For 13 crystals that contain palladium, the density of states near the Fermi level, degree of spin polarisation near the Fermi level and maximum atomic spin moment were calculated with PW91 using FLEUR, and the values are given below. Before the values were calculated, the structures were relaxed with PBEsol. The mean atomic mass is included for reference and follows from the formula rather than from the calculations.

| crystal | structure | DOS within 0.2 eV of the Fermi level (states/eV per atom) | degree of spin polarisation (%) | mean atomic mass (u) | max. spin moment of an atom (μB) |
|---|---|---|---|---|---|
| CoNiPd | P3m1 | 1.2 | 71.4 | 74.7 | 1.9 |
| Co2Pd | P-6m2 | 1.0 | 69.8 | 74.8 | 1.9 |
| FeCo3Ni3Pd | P-4m2 | 1.1 | 69.1 | 64.4 | 2.6 |
| CoAg4PdSn2 | Pm | 0.6 | 30.8 | 104.3 | 1.1 |
| Fe2Pd | I4/mmm | 0.8 | 59.9 | 72.7 | 2.7 |
| MnNi3PdPt3 | P4mm | 1.3 | 3.5 | 115.3 | 3.1 |
| Co2NiPd | Cmmm | 1.1 | 74.2 | 70.7 | 1.8 |
| FeCoNi5Pd | P4/mmm | 1.3 | 77.7 | 64.3 | 3.0 |
| Fe2Ni2PdPt3 | Pmmm | 0.9 | 55.2 | 115.1 | 3.1 |
| Fe2Pd3Pt3 | P4mm | 1.0 | 40.3 | 127.0 | 3.2 |
| FeNi5PdRe | P4/mmm | 1.3 | 32.9 | 80.2 | 3.0 |
| Ni3Pd | R-3m | 1.6 | 75.7 | 70.6 | 0.7 |
| CoPd | Cmmm | 1.0 | 72.4 | 82.7 | 1.9 |

For FeCoNi5Pd a degree of spin polarisation near the Fermi level of 77.7 % was obtained, the highest in the set, and for MnNi3PdPt3 one of 3.5 %, the lowest. Crystals with a higher mean atomic mass tend to have a lower degree of spin polarisation near the Fermi level. Against the trend, a higher mean atomic mass is found for CoPd than for Fe2Pd (82.7 u and 72.7 u), whereas the degree of spin polarisation near the Fermi level of CoPd is higher: 72.4 %, compared with 59.9 %. CoNiPd and FeCo3Ni3Pd also depart from the tendency. Although a higher mean atomic mass is obtained for CoNiPd (74.7 u, compared with 64.4 u for FeCo3Ni3Pd), its degree of spin polarisation near the Fermi level of 71.4 % is higher than the 69.1 % found for FeCo3Ni3Pd. Whether every one of these crystals can be made cannot be determined from such calculations. Some are known only on paper.